# The mean nearest-neighbour distance and longitudinal speed of sound of crystals that contain tantalum

Using UPET and PET-MAD-S 1.6, we obtained the mean nearest-neighbour distance and longitudinal speed of sound of 9 crystals that contain tantalum, listed in the table that follows.

| crystal | structure | mean nearest-neighbour distance (Å) | longitudinal speed of sound (km/s) |
|---|---|---|---|
| TaV2B6 | R-3m | 1.9334 | 8.364 |
| TaNbVCN2 | Amm2 | 2.0720 | 7.016 |
| HfTaNb2N4 | P3m1 | 2.2060 | 6.881 |
| TiTa2NbC4 | R3m | 2.2094 | 6.562 |
| TaNbC | P31m | 2.1797 | 5.781 |
| KTaS3 | cubic perovskite | 2.6207 | 5.724 |
| Ta4CN | P-3 | 2.1610 | 5.255 |
| TiTaCu6 | Pmm2 | 2.5251 | 4.836 |
| Hf6Ta | I4/mmm | 3.0632 | 3.087 |

The mean nearest-neighbour distance and the longitudinal speed of sound largely run against each other here: a larger mean nearest-neighbour distance usually comes with a lower longitudinal speed of sound. One exception is given by TiTa2NbC4 and Ta4CN: the mean nearest-neighbour distance is larger for TiTa2NbC4 (2.2094 Å) than for Ta4CN (2.1610 Å), while the longitudinal speed of sound is higher for TiTa2NbC4 (6.562 km/s) than for Ta4CN (5.255 km/s). The mean nearest-neighbour distance ranges from 1.9334 Å for TaV2B6 to 3.0632 Å for Hf6Ta.

These results say nothing about whether every crystal here can be made. Some are known only from calculations.